**Crystals of space group P4/mmm: density of states near the Fermi level, elastic constant C33 and elastic constant C44**

This table gives calculated values of density of states near the Fermi level, elastic constant C33 and elastic constant C44 for 17 crystals of space group P4/mmm. The calculations were done with PBEsol in GPAW. Only the mean atomic mass column was not calculated in this way: it is taken from the formula.

```
crystal,DOS within 0.2 eV of the Fermi level (states/eV per atom),C33 (GPa),C44 (GPa),mean atomic mass (u)
Hg2Pd,0.385,165,37.1,169
AuSn,0.430,99,9.4,158
InCuPb2,0.413,67,14.2,148
TaMo7,0.531,468,105.0,107
CdPbS2,0.142,143,21.6,96
TaNbGa6,0.153,280,85.2,87
ZnPd,0.211,190,91.8,86
GaInSe2,0.388,105,17.6,86
Cu2RuMo,0.726,275,133.2,81
ScAlSb2,0.401,120,10.9,79
TaMoC2,0.454,739,166.0,75
Ti2CuRu,0.975,218,70.7,65
TiVGe2,0.844,300,5.1,61
Cr2FeRuN,1.205,618,152.9,55
ZrNbC2,0.310,627,174.9,52
Al2Ru,0.360,335,74.8,52
MnSi2,0.613,380,111.1,37
```

Broadly speaking, where the elastic constant C33 is higher, the elastic constant C44 is higher as well. Compare TiVGe2 with Hg2Pd. Although TiVGe2 has the higher elastic constant C33 of the two (300 GPa and 165 GPa), its elastic constant C44 of 5.1 GPa is lower than the 37.1 GPa of Hg2Pd. The same thing happens with Al2Ru and Cu2RuMo. Although Al2Ru has a higher elastic constant C33 than Cu2RuMo (335 GPa versus 275 GPa), its elastic constant C44 is lower (74.8 GPa versus 133.2 GPa).